Crystals that contain palladium, calculated mean nearest-neighbour distance and density of states near the Fermi level

Each row gives mean nearest-neighbour distance and density of states near the Fermi level for one of 13 crystals that contain palladium. The numbers were calculated with r2SCAN, using the unnamed plane-wave code.

```
crystal       structure  mean nearest-neighbour distance (Å)  DOS within 0.2 eV of the Fermi level (states/eV per atom)
SrPd2       cubic Laves                                2.937                                                      0.360
CdPd          CsCl type                                2.804                                                      0.381
Sc2Al3Pd3         P-4m2                                2.784                                                      0.684
InAu2Pd            P3m1                                2.772                                                      0.343
TaPd3            I4/mmm                                2.753                                                      0.339
AlPd8            I4/mmm                                2.715                                                      1.027
ScZnPd             Cmcm                                2.682                                                      0.563
Pd3Rh5Mo           Imm2                                2.669                                                      0.961
TaPdSi            P-62m                                2.498                                                      0.765
PdPtGe2          Pmn2_1                                2.486                                                      0.246
PdSe2              Pnnm                                2.459                                                      0.557
NiPd2RuGe2        P-4m2                                2.427                                                      0.704
NiPd2Si6         I4/mmm                                2.417                                                      0.293
```

AlPd8 has the highest density of states near the Fermi level here (1.027 states/eV per atom). PdPtGe2 has the lowest (0.246 states/eV per atom). Knowing the mean nearest-neighbour distance tells little about the density of states near the Fermi level here. Compare TaPdSi and PdPtGe2. The mean nearest-neighbour distance is almost equal (2.498 Å and 2.486 Å). The density of states near the Fermi level is clearly different (0.765 states/eV per atom and 0.246 states/eV per atom).